For 6 crystals of space group Cm, the effective hole mass, effective electron mass, lattice parameter b and lattice parameter a were calculated with revPBE+D3 using SIESTA 5.4.2, and the results are given below.

\begin{tabular}{lrrrr}
\hline
crystal & hole mass (mₑ) & electron mass (mₑ) & b (Å) & a (Å) \\
\hline
Al4Sb2AsP & 0.23 & 0.358 & 4.167 & 13.78 \\
Al2SbAs & 0.21 & 0.334 & 4.211 & 13.93 \\
ZnBe2CdTe3Se & 0.28 & 0.191 & 4.102 & 13.47 \\
ZnBe2CdSe4 & 0.38 & 0.176 & 3.829 & 12.75 \\
ZnBe2CdTeSe3 & 0.31 & 0.176 & 3.937 & 13.17 \\
ZnBe2CdTe4 & 0.30 & 0.173 & 4.169 & 13.91 \\
\hline
\end{tabular}

Al4Sb2AsP has the largest effective electron mass, 0.358 mₑ, while ZnBe2CdTe4 has the smallest, 0.173 mₑ. Crystals with a larger effective hole mass mostly have a smaller effective electron mass. The tendency does not hold for ZnBe2CdSe4 and ZnBe2CdTe4. Although the effective hole mass of ZnBe2CdSe4, 0.38 mₑ, is larger than that of ZnBe2CdTe4, 0.30 mₑ, its effective electron mass of 0.176 mₑ is larger than the 0.173 mₑ of ZnBe2CdTe4. The 3 crystals that contain tellurium have a mean effective electron mass of 0.180 mₑ, the others one of 0.289 mₑ.